### Crystals of space group P3m1 that contain sulfur and their effective hole mass and lattice parameter a

Table entries give the effective hole mass and lattice parameter a for 12 crystals of space group P3m1 that contain sulfur. These values come from r2SCAN calculations carried out in GPAW 26.7.0.

```
crystal	hole mass (mₑ)	a (Å)
LiSbS2	0.171	4.5786
Cd6Te3Se2S	0.253	4.4479
Zn3Cd3Te5S	0.289	4.3745
Zn3Pb3Te5S	0.376	4.3397
Mg3HgTe2S2	0.306	4.3163
ZnHgSeS	0.220	4.0650
ZnCd2HgS4	0.360	4.0627
ZnHg2S3	0.171	4.0432
Zn4TeSeS2	0.329	3.9739
BeCdSeS	0.442	3.8302
Zn2BeSeS2	0.395	3.7551
HgPtS2	0.462	3.5304
```

Where the lattice parameter a is larger, the effective hole mass is mostly smaller. The tendency does not hold for Zn3Pb3Te5S and ZnHg2S3. Of the two, Zn3Pb3Te5S has the larger lattice parameter a, at 4.3397 Å compared with 4.0432 Å. Its effective hole mass, however, is larger: 0.376 mₑ compared with 0.171 mₑ.

The lattice parameter a ranges from 3.5304 Å for HgPtS2 to 4.5786 Å for LiSbS2. The 5 crystals that contain tellurium have a mean lattice parameter a of 4.2905 Å. For the others, the mean is 3.9807 Å.